Densities of states near the Fermi level of selected crystals that contain barium

Using FLEUR at the LDA (VWN) level, the densities of states near the Fermi level were obtained for 11 crystals that contain barium. They are listed below. The crystal structures had previously been relaxed with PBEsol. The mean atomic mass column is obtained from the formula, not from the calculations.

```
crystal           structure  DOS within 0.2 eV of the Fermi level (states/eV per atom)  mean atomic mass (u)
BaRh2           cubic Laves                                                        1.4                 114.4
BaSrRu2O6             Fm-3m                                                        0.8                  52.3
BaNi2As2             I4/mmm                                                        0.8                  80.9
Ba2Sb                I4/mmm                                                        0.7                 132.1
BaPt2           cubic Laves                                                        0.6                 175.8
BaBi3            Cu3Au type                                                        0.6                 191.1
BaPd2Bi2             P4/mmm                                                        0.5                 153.6
Ba2TiRuO6             Fm-3m                                                        0.5                  52.0
BaRu2P2              I4/mmm                                                        0.3                  80.3
BaPd2           cubic Laves                                                        0.3                 116.7
BaNbO3     cubic perovskite                                                        0.2                  55.6
```

No clear link between the mean atomic mass and the density of states near the Fermi level can be seen here. The mean atomic mass hardly differs between BaNi2As2 and BaRu2P2 (80.9 u, 80.3 u), while the density of states near the Fermi level does: 0.8 states/eV per atom against 0.3 states/eV per atom.